We used GPAW with PBE+D3(BJ) to calculate the degree of spin polarisation near the Fermi level and mean nearest-neighbour distance of 6 crystals of space group P-6m2. The table shows the values.

```
crystal    degree of spin polarisation (%)  mean nearest-neighbour distance (Å)
VInTe4                               11.84                               2.8451
VSnSe2S2                             45.31                               2.5600
VWTe2S2                              35.28                               2.5456
TaReSe2S2                            20.87                               2.4906
VReSe2S2                             11.34                               2.4333
NbReS4                               10.21                               2.4239
```

Where the degree of spin polarisation near the Fermi level is higher, the mean nearest-neighbour distance is usually larger too. For VWTe2S2 and VInTe4 the order is not as expected. VWTe2S2 has a higher degree of spin polarisation near the Fermi level (35.28 % against 11.84 %) and a smaller mean nearest-neighbour distance (2.5456 Å against 2.8451 Å). The largest mean nearest-neighbour distance in the table is that of VInTe4, 2.8451 Å. The smallest is that of NbReS4, 2.4239 Å.